## Density of states near the Fermi level and distance to the site's neighbours of bismuth-doped crystals that contain oxygen

For 12 bismuth-doped crystals that contain oxygen, the table gives density of states near the Fermi level and distance to the site's neighbours as calculated with PBEsol in VASP.

```
crystal    crystal structure                      defect  DOS within 0.4 eV of the Fermi level (states/eV per atom)  mean distance to neighbours (Å)
Mg6SeSO4               P-3m1  Bi-doped, cell of 48 atoms                                                      0.087                            2.703
TiVO4                P-42_1m  Bi-doped, cell of 24 atoms                                                      0.321                            2.237
Ti3NbO8                 Pmm2  Bi-doped, cell of 24 atoms                                                      0.334                            2.246
NbO                    Pm-3m  Bi-doped, cell of 24 atoms                                                      0.393                            2.296
Li2NbOsO6                R-3  Bi-doped, cell of 40 atoms                                                      0.457                            2.234
SrFeO2                P4/mmm  Bi-doped, cell of 32 atoms                                                      0.458                            2.190
PtRhO4                  Cmmm  Bi-doped, cell of 24 atoms                                                      0.488                            2.127
IrO2                P4_2/mnm  Bi-doped, cell of 24 atoms                                                      0.500                            2.158
RhIr3O8                 Cmmm  Bi-doped, cell of 24 atoms                                                      0.501                            2.140
OsO2                P4_2/mnm  Bi-doped, cell of 24 atoms                                                      0.560                            2.217
CoNiO2                  R-3m  Bi-doped, cell of 28 atoms                                                      0.635                            2.223
Ru3PbO8                 C2/m  Bi-doped, cell of 24 atoms                                                      0.652                            2.170
```

On the whole, the crystals with a larger distance to the site's neighbours are those with a lower density of states near the Fermi level, with some exceptions. Compare Bi-doped CoNiO2 with Bi-doped PtRhO4: Bi-doped CoNiO2 has the larger distance to the site's neighbours, 2.223 Å against 2.127 Å, and still its density of states near the Fermi level (0.635 states/eV per atom) is higher than that of Bi-doped PtRhO4 (0.488 states/eV per atom). A clear contrast appears between Bi-doped TiVO4 and Bi-doped CoNiO2: nearly equal in distance to the site's neighbours (2.237 Å, 2.223 Å), they differ in density of states near the Fermi level (0.321 states/eV per atom, 0.635 states/eV per atom). With 0.652 states/eV per atom, Bi-doped Ru3PbO8 has the highest density of states near the Fermi level in the table, while Bi-doped Mg6SeSO4 has the lowest, 0.087 states/eV per atom.